# A table of maximum shift of a host atom and defect formation energy for point defects in crystals that contain aluminium

The values in the table below are the maximum shift of a host atom and defect formation energy of 7 point defects in crystals that contain aluminium, calculated with MACE-MPA-0 using MACE.

```
crystal	crystal structure	defect	max. shift of a host atom (Å)	defect formation energy (eV)
Al5Ag3	Amm2	Al-on-Ag antisite (next to 4 Ag and 8 Al), cell of 32 atoms	0.0	0.13
Al5W	P6_322	W vacancy, cell of 47 atoms	0.1	2.38
Al3GaO6	R-3	Ga vacancy, cell of 39 atoms	0.1	8.72
Al4GaInN6	Cm	Cu interstitial, cell of 37 atoms	0.2	4.06
Al4CuRu	I422	C interstitial, cell of 25 atoms	0.2	1.23
AlGaSbP	P3m1	Sb-on-P antisite, cell of 36 atoms	0.3	0.30
Ta6AlSiC4	P-6m2	Al interstitial, cell of 49 atoms	0.9	1.33
```

No crystal in the table has a defect formation energy above that of the Ga vacancy in Al3GaO6, which is 8.72 eV, or below that of the Al-on-Ag antisite in Al5Ag3, which is 0.13 eV. The defect formation energy and the maximum shift of a host atom do not seem to be connected in any obvious way here. Among the crystals that contain gallium, of which there are 3, the mean defect formation energy comes to 4.36 eV. The other crystals have a mean of 1.27 eV. The defects considered are neutral, and the energies are for exchanging atoms with the pure elements.